The table lists the electron affinity and surface energy of 11 films with (110) faces, calculated with PBEsol in Quantum ESPRESSO.

```
crystal         crystal structure    film  electron affinity (eV)  surface energy (J/m²)
CsI(110)                CsCl type  19.1 Å                    1.48                  0.131
CsCl(110)               rock salt  12.2 Å                    1.25                  0.203
Na4H3F(110)                P4/mmm  11.8 Å                    0.83                  0.237
GeSnSeS(110)               Pmc2_1  11.7 Å                    4.08                  0.284
InSb(110)             zinc blende   6.9 Å                    4.47                  0.464
BaS(110)                rock salt  11.2 Å                    2.17                  0.732
GaPO4(110)                 C222_1   9.9 Å                    4.17                  0.794
Ba2CaMoO6(110)              Fm-3m   5.9 Å                    2.22                  0.874
In2Si2O7(110)                C2/m  15.6 Å                    4.94                  0.921
Sc2Si2O7(110)                C2/m  15.2 Å                    3.11                  0.979
SnO2(110)                  rutile  13.5 Å                    6.70                  1.141
```

No crystal in the table exceeds SnO2(110) in surface energy (1.141 J/m²), and none falls below CsI(110) (0.131 J/m²). Crystals with a higher surface energy tend to have a larger electron affinity. An exception is Ba2CaMoO6(110): its surface energy is higher than that of InSb(110) (0.874 J/m² against 0.464 J/m²), yet its electron affinity is smaller (2.22 eV against 4.47 eV). Mean surface energy: 0.942 J/m² for the 5 crystals that contain oxygen, 0.342 J/m² for the rest.